This table gives the outward shift of the neighbours and maximum shift of a host atom of 11 point defects in crystals that contain sulfur. All values were calculated with MACE-MPA-0 using MACE.

| crystal | crystal structure | defect | mean outward shift of neighbours (Å) | max. shift of a host atom (Å) |
|---|---|---|---|---|
| HfSnSe2S2 | – | Hf vacancy, sheet, cell of 35 atoms | -0.28 | 0.75 |
| Mg2TeS | P3m1 | S vacancy, cell of 35 atoms | -0.12 | 0.63 |
| CaSO4 | Pmn2_1 | Ca vacancy, cell of 23 atoms | 0.05 | 0.32 |
| AlGaAg2S4 | I-4 | Ga vacancy, cell of 31 atoms | 0.03 | 0.25 |
| ZnCdHgS3 | P3m1 | Zn vacancy (site 1 of 2), cell of 35 atoms | 0.08 | 0.19 |
| Zn2CdHgS4 | P3m1 | Cd-on-Zn antisite (site 1 of 2), +2.4% biaxial strain in the (0001) plane, cell of 32 atoms | 0.14 | 0.18 |
| Zn4CdSeS4 | Imm2 | Zn vacancy (site 4 of 4), cell of 29 atoms | -0.03 | 0.14 |
| Pd3Pb2S2 | R-3m | Pd-on-Pb antisite (6-fold site), cell of 28 atoms | -0.06 | 0.13 |
| Zn3Cd2S5 | R3m | Zn vacancy (site 2 of 3), cell of 29 atoms | 0.08 | 0.11 |
| Al2CuS4 | – | Cu-on-Al antisite (4-fold site), sheet, cell of 28 atoms | 0.00 | 0.10 |
| Cd2SnS3 | P-3m1 | Cd-on-Sn antisite, cell of 24 atoms | -0.08 | 0.08 |

The maximum shifts of a host atom show no clear dependence on the outward shifts of the neighbours in this table. The 5 crystals that contain cadmium have a mean maximum shift of a host atom of 0.14 Å, compared with 0.36 Å for the others.